Table of net spin moments per atom for crystals of space group Pnma

This table lists the net spin moments per atom of 15 crystals of space group Pnma, calculated with PBEsol in Quantum ESPRESSO. The mean atomic mass is taken from the formula rather than from the calculations.

```
crystal,net moment per atom (μB),mean atomic mass (u)
LaMnO3,0.77,48.4
SrNiO2,0.31,44.6
LiNiPO4,0.29,22.9
Co2Si,0.14,48.7
MnHO2,1.00,22.0
InNiBr3,0.39,82.6
VInO3,0.39,42.8
MnCoP,0.97,48.3
Co2NiB,0.65,46.8
MnSeO3,1.00,36.4
LiV2O5,0.12,23.6
Co2As,0.12,64.3
CaMnO3,0.60,28.6
Fe3C,1.30,44.9
FeCo2B,1.15,46.1
```

On average, the net spin moment per atom is 0.87 μB for the 5 crystals that contain manganese and 0.49 μB for the rest. For this set, the net spin moment per atom and the mean atomic mass look largely unrelated.